The following table gives calculated values for the mean nearest-neighbour distance, formation energy and density of 11 crystals of space group Amm2. The calculations were carried out in VASP with rev-vdW-DF2. The mean atomic mass is included for comparison. It is fixed by the formula and is not a computed result.

\begin{tabular}{lrrrr}
\hline
crystal & mean atomic mass (u) & mean nearest-neighbour distance (Å) & formation energy (eV/atom) & density (g/cm³) \\
\hline
WMoSe6 & 94.2 & 2.40 & 0.0003 & 6.383 \\
WMoO6 & 47.0 & 1.81 & -2.1410 & 6.128 \\
W3Se4O5 & 78.9 & 2.03 & -1.0921 & 5.859 \\
NiCuO4 & 31.0 & 1.90 & -0.4576 & 5.606 \\
MoTeO6 & 39.9 & 1.85 & -1.3429 & 5.455 \\
Ge7Sn & 78.4 & 2.52 & 0.0315 & 5.118 \\
WMoS6 & 59.0 & 2.26 & -0.2911 & 4.627 \\
K4BiAsO5 & 47.3 & 2.22 & -1.4880 & 3.663 \\
Al3B3SbN5 & 25.4 & 1.64 & -0.4076 & 3.354 \\
B7SbN8 & 19.3 & 1.49 & -0.6970 & 3.181 \\
Al2B4AsN5 & 20.2 & 1.57 & -0.4983 & 3.001 \\
\hline
\end{tabular}

In most cases, a crystal whose mean nearest-neighbour distance is larger also has a mean atomic mass that is higher. The trend does not hold for NiCuO4 and WMoO6. Although the mean nearest-neighbour distance of NiCuO4 is larger (1.90 Å compared with 1.81 Å), its mean atomic mass of 31.0 u is lower than the 47.0 u of WMoO6. Among these crystals, the mean nearest-neighbour distance is largest for Ge7Sn and smallest for B7SbN8, with values of 2.52 Å and 1.49 Å respectively.